# Calculated maximum atomic spin moment and band gap of crystals of space group F-43m

Listed in the table are the maximum atomic spin moment and band gap of 7 crystals of space group F-43m, computed with mBJ using the VASP 6.6.1 code. Keep in mind that a different method, r2SCAN, was used to relax the crystal structures before these calculations were done. The mean atomic mass was not obtained from the calculations but simply worked out from each formula.

```
crystal,max. spin moment of an atom (μB),band gap (eV),mean atomic mass (u)
BaSrNiWO6,1.81,3.5,56.35
MgCr4CoO8,2.80,2.7,29.94
ZnCr4CoO8,2.80,2.7,32.88
Cr4CdCoO8,2.80,2.8,36.24
CaCr4CoO8,2.81,2.9,31.07
Mn2AlCo,3.32,0.0,48.95
Sc4MnZnSe8,4.23,1.1,66.57
```

Crystals with a larger band gap tend to have a smaller maximum atomic spin moment, although the trend is not strict. Not every pair follows this pattern. Compare CaCr4CoO8 and MgCr4CoO8: CaCr4CoO8 has the larger band gap, 2.9 eV to 2.7 eV, and still its maximum atomic spin moment, 2.81 μB, is larger than the 2.80 μB of MgCr4CoO8.